**Calculated change in volume per atom and distance to the site's neighbours of zinc-doped crystals**

The following table contains 11 zinc-doped crystals. For each, the change in volume per atom and distance to the site's neighbours were computed with r2SCAN in VASP.

```
crystal      crystal structure                      defect  change in volume (%)  mean distance to neighbours (Å)
InAgSe2                  I-42d  Zn-doped, cell of 32 atoms                 -1.89                             2.46
Cd3HgS4                  P-43m  Zn-doped, cell of 32 atoms                 -1.83                             2.36
Al2In4Sb3P3               P3m1  Zn-doped, cell of 36 atoms                 -0.72                             2.61
Mg2VBr6                  P-31m  Zn-doped, cell of 27 atoms                 -0.55                             2.63
GaSb               zinc blende  Zn-doped, cell of 32 atoms                 -0.39                             2.62
CaLiP                    P-62m  Zn-doped, cell of 27 atoms                 -0.22                             2.99
NbAl3                   I4/mmm  Zn-doped, cell of 36 atoms                 -0.09                             2.80
Cu                         fcc  Zn-doped, cell of 27 atoms                  0.64                             2.55
Al4C3                     R-3m  Zn-doped, cell of 28 atoms                  0.71                             2.08
Al2CoRu                   R-3m  Zn-doped, cell of 32 atoms                  1.21                             2.73
AlBPN                     P3m1  Zn-doped, cell of 36 atoms                  2.56                             1.98
```

At the two ends of the range in change in volume per atom are Zn-doped InAgSe2, with -1.89 %, and Zn-doped AlBPN, with 2.56 %. For the crystals listed, the distance to the site's neighbours gives no reliable indication of the change in volume per atom. Among the crystals in the table, 5 contain aluminium. Their mean change in volume per atom is 0.73 %, while that of the rest is -0.71 %.